Crystals that contain lanthanum, calculated elastic constant C12 and shear modulus

The table lists elastic constant C12 and shear modulus for 8 crystals that contain lanthanum, calculated with r2SCAN in the unnamed plane-wave code.

```
crystal,structure,C12 (GPa),shear modulus (GPa)
AcLa7,Fm-3m,18.61,11.64
LaTe,rock salt,14.71,23.13
LaZn,CsCl type,37.20,27.25
La2MnCdO6,R-3,126.54,42.16
LaRh2,cubic Laves,125.21,48.51
CaLa2MnO6,R-3,97.50,54.25
La2MnZnO6,R-3,145.36,66.40
ThLaRu6B4,P6/mmm,177.45,103.66
```

ThLaRu6B4 has the highest shear modulus in the table, 103.66 GPa. The lowest shear modulus, 11.64 GPa, belongs to AcLa7. Crystals with a higher elastic constant C12 mostly have a higher shear modulus. La2MnCdO6 departs from this. Its elastic constant C12 is higher than that of CaLa2MnO6 (126.54 GPa against 97.50 GPa), yet its shear modulus is lower (42.16 GPa against 54.25 GPa).